Here I report calculated minimum optical phonon frequency, lattice parameter c, volume per atom and density for 11 crystals of the WC type. All values come from EAM calculations carried out in LAMMPS.

```
crystal  min. optical phonon at Γ (cm⁻¹)   c (Å)  volume per atom (Å³)  density (g/cm³)
CuAg                                91.7  4.4275                  14.9              9.5
CoPt                               123.1  4.1273                  12.7             16.6
NiAg                                95.0  4.4330                  14.5              9.5
CoPd                               117.6  4.2951                  13.2             10.4
FePd                               103.9  4.3360                  13.3             10.1
CoCu                               118.1  4.1774                  11.5              8.9
NiPd                                98.7  4.3273                  13.3             10.3
AgPt                                70.6  4.7816                  15.5             16.3
CoAg                               107.3  4.4327                  14.3              9.7
TaCu                                74.5  4.3574                  14.3             14.2
AgPd                                74.2  4.6644                  15.8             11.3
```

CoPt shows the highest minimum optical phonon frequency in the table, 123.1 cm⁻¹, while AgPt shows the lowest, 70.6 cm⁻¹. A larger volume per atom mostly goes along with a lower minimum optical phonon frequency in this set. An exception is found for CoAg and NiPd: the volume per atom of CoAg is larger (14.3 Å³ against 13.3 Å³), yet its minimum optical phonon frequency is higher (107.3 cm⁻¹ against 98.7 cm⁻¹). The mean minimum optical phonon frequency is 116.5 cm⁻¹ for the 4 crystals that contain cobalt and 86.9 cm⁻¹ for those that do not.